# Crystals of space group P1 that contain gold: shear modulus and lattice parameter c

The table below lists shear modulus and lattice parameter c for 10 crystals of space group P1 that contain gold, all calculated with PET-OMat-S in UPET.

```
crystal        shear modulus (GPa)  c (Å)
La2AuPt3SiSn3                   20  6.593
Al8AgAu4Pt3                     37  7.037
AgAu3Pt                         25  6.507
AuPtGe5Sn3                      21  6.352
La2AuPt3Si3Sn                   31  6.391
Sc2Nb2AgAu                      33  6.906
Al8Ag3Au4Pt                     27  6.543
AuPtGe2Sn6                      19  6.618
Ag2Au3Pt5                       36  6.389
AuPtGe7Sn                       23  6.138
```

There's no obvious connection between lattice parameter c and shear modulus in these numbers. Mean lattice parameter c: 6.418 Å for the 5 crystals that contain tin, 6.676 Å for all the others. The largest lattice parameter c in the table belongs to Al8AgAu4Pt3 at 7.037 Å, and the smallest to AuPtGe7Sn at 6.138 Å.